### Point defects in crystals that contain niobium, calculated distance to the site's neighbours, density of states near the Fermi level and change in volume per atom

The distance to the site's neighbours, density of states near the Fermi level and change in volume per atom of 9 point defects in crystals that contain niobium were calculated with PBEsol, using Quantum ESPRESSO, and are given in the table.

| crystal | crystal structure | defect | mean distance to neighbours (Å) | DOS within 0.4 eV of the Fermi level (states/eV per atom) | change in volume (%) |
|---|---|---|---|---|---|
| NbSi2 | P6_222 | 16.7% V | 2.65 | 0.34 | −2.030 |
| NbVCO | R3m | 14.3% P | 2.39 | 0.50 | 3.554 |
| Zr2NbCN2 | Imm2 | 25% O | 2.36 | 0.39 | 0.693 |
| Nb2N | P-31m | S-doped, cell of 27 atoms | 2.30 | 0.49 | 3.390 |
| Hf2NbVC4 | Pmmm | 12.5% N | 2.26 | 0.32 | −0.407 |
| Zr2TaNbN4 | Pmm2 | 25% Sc | 2.25 | 0.34 | −0.865 |
| Nb2C | CdI2 type | Hf-doped, cell of 27 atoms | 2.24 | 0.53 | 0.686 |
| TaNb4N5 | Cm | 20% O | 2.24 | 0.32 | 0.501 |
| NbWO4 | Cmmm | 25% N | 1.99 | 0.49 | 1.036 |

On the whole, change in volume per atom follows density of states near the Fermi level: the higher the density of states near the Fermi level, the larger the change in volume per atom, with exceptions. One exception: the density of states near the Fermi level of Hf-doped Nb2C is higher than that of S-doped Nb2N, 0.53 states/eV per atom against 0.49 states/eV per atom, yet its change in volume per atom, 0.686 %, is smaller than 3.390 %. A further exception is NbSi2 with 16.7% V versus Hf2NbVC4 with 12.5% N. Despite the higher density of states near the Fermi level of NbSi2 with 16.7% V, 0.34 states/eV per atom against 0.32 states/eV per atom, its change in volume per atom is smaller, −2.030 % against −0.407 %.